Using SevenNet-0 as implemented in SevenNet 0.13.0, we computed the surface energy and mean nearest-neighbour distance of 13 films with (11-20) faces that contain carbon, and the table shows them side by side.

<table>
<tr><th>crystal</th><th>crystal structure</th><th>film</th><th>surface energy (J/m²)</th><th>mean nearest-neighbour distance (Å)</th></tr>
<tr><td>ZrNbC2(11-20)</td><td>R-3m</td><td>4.8 Å</td><td>2.993</td><td>2.21</td></tr>
<tr><td>HfTaC2(11-20)</td><td>R-3m</td><td>9.5 Å</td><td>2.902</td><td>2.18</td></tr>
<tr><td>Ta2C(11-20)</td><td>R-3m</td><td>4.6 Å</td><td>2.823</td><td>2.11</td></tr>
<tr><td>HfWC(11-20)</td><td>P3m1</td><td>6.2 Å</td><td>2.461</td><td>2.10</td></tr>
<tr><td>TaNbC2(11-20)</td><td>P-6m2</td><td>7.6 Å</td><td>2.345</td><td>2.17</td></tr>
<tr><td>TiWC2(11-20)</td><td>P-6m2</td><td>5.4 Å</td><td>1.994</td><td>2.00</td></tr>
<tr><td>HfSiC2(11-20)</td><td>P3m1</td><td>10.0 Å</td><td>1.890</td><td>1.91</td></tr>
<tr><td>SiPbC2(11-20)</td><td>P3m1</td><td>3.4 Å</td><td>0.771</td><td>1.96</td></tr>
<tr><td>Si4Ge2SnC3(11-20)</td><td>R3m</td><td>5.3 Å</td><td>0.637</td><td>2.01</td></tr>
<tr><td>Si2GeC(11-20)</td><td>P3m1</td><td>6.8 Å</td><td>0.577</td><td>1.98</td></tr>
<tr><td>KCaCO3F(11-20)</td><td>P-6m2</td><td>7.7 Å</td><td>0.458</td><td>1.79</td></tr>
<tr><td>RbSrCO3F(11-20)</td><td>P-6m2</td><td>5.3 Å</td><td>0.411</td><td>1.86</td></tr>
<tr><td>Al2TeC(11-20)</td><td>R3m</td><td>9.2 Å</td><td>0.376</td><td>2.08</td></tr>
</table>

At the top stands ZrNbC2(11-20), whose mean nearest-neighbour distance of 2.21 Å is the largest in the table. At the other end lies KCaCO3F(11-20), at 1.79 Å. Crystals with a larger mean nearest-neighbour distance tend to have a higher surface energy as well.

Al2TeC(11-20) and HfSiC2(11-20) do not fit the pattern. The mean nearest-neighbour distance of Al2TeC(11-20), 2.08 Å, is larger than that of HfSiC2(11-20), 1.91 Å, but its surface energy is lower: 0.376 J/m² versus 1.890 J/m². With mean nearest-neighbour distances of 2.00 Å and 2.01 Å, TiWC2(11-20) and Si4Ge2SnC3(11-20) are almost level in mean nearest-neighbour distance, but not in surface energy, where they reach 1.994 J/m² and 0.637 J/m².